Results for crystals of space group I4_1md: mean nearest-neighbour distance and elastic constant C13

For 8 crystals of space group I4_1md, the mean nearest-neighbour distance and elastic constant C13 come from calculations with PET-OMat-S in UPET. The table collects them.

| crystal | mean nearest-neighbour distance (Å) | C13 (GPa) |
|---|---|---|
| NbAs | 2.636 | 108.1 |
| YRhAs | 2.636 | 111.8 |
| NbP | 2.548 | 116.3 |
| TaAs | 2.622 | 118.6 |
| ZrNbCN | 2.243 | 124.5 |
| NbVO4 | 1.994 | 133.8 |
| NbN | 2.238 | 151.2 |
| VGeO4 | 1.913 | 156.8 |

Down the group, the mean nearest-neighbour distance rises without a break: NbN 2.238 Å, NbP 2.548 Å, NbAs 2.636 Å. As a tendency, the elastic constant C13 is lower in crystals whose mean nearest-neighbour distance is larger. TaAs and NbP go against this. TaAs has a larger mean nearest-neighbour distance (2.622 Å against 2.548 Å), yet its elastic constant C13 is higher (118.6 GPa against 116.3 GPa). The mean nearest-neighbour distance of ZrNbCN is 2.243 Å, close to the 2.238 Å of NbN. The elastic constant C13, however, is 124.5 GPa for ZrNbCN and 151.2 GPa for NbN.